**Films with (110) faces that contain nitrogen, computed electron affinity, minimum direct gap, ionisation energy and surface energy**

Below are 9 films with (110) faces that contain nitrogen. For each, electron affinity, minimum direct gap, ionisation energy and surface energy were calculated with PBE, using VASP.

| crystal | crystal structure | film | electron affinity (eV) | minimum direct gap (eV) | ionisation energy (eV) | surface energy (J/m²) |
|---|---|---|---|---|---|---|
| YSc2In2N5(110) | I4mm | 4.7 Å | 3.53 | 0.2 | 3.7 | 0.8 |
| Sc3In2N5(110) | I4/mmm | 4.6 Å | 3.58 | 0.5 | 4.1 | 0.9 |
| LiZnN(110) | half-Heusler | 5.2 Å | 3.44 | 0.7 | 4.1 | 1.1 |
| Al3PN2(110) | Cmc2_1 | 15.1 Å | 3.30 | 2.6 | 5.7 | 1.2 |
| MgHfN2(110) | I-42d | 8.6 Å | 2.67 | 1.3 | 3.9 | 1.8 |
| GaN(110) | zinc blende | 4.8 Å | 4.35 | 1.7 | 5.6 | 1.8 |
| MgSiN2(110) | I-42d | 6.5 Å | 2.92 | 2.6 | 5.2 | 2.0 |
| AlN(110) | zinc blende | 6.2 Å | 3.27 | 2.7 | 5.7 | 2.2 |
| ScN(110) | rock salt | 9.6 Å | 2.92 | 0.8 | 3.4 | 2.6 |

ScN(110) has the highest surface energy in the table, 2.6 J/m². The lowest surface energy belongs to YSc2In2N5(110), with 0.8 J/m². Crystals with a higher surface energy mostly have a larger minimum direct gap as well. ScN(110) and Al3PN2(110) break the trend. The surface energy is higher for ScN(110) (2.6 J/m²) than for Al3PN2(110) (1.2 J/m²). The minimum direct gap is smaller for ScN(110) (0.8 eV) than for Al3PN2(110) (2.6 eV).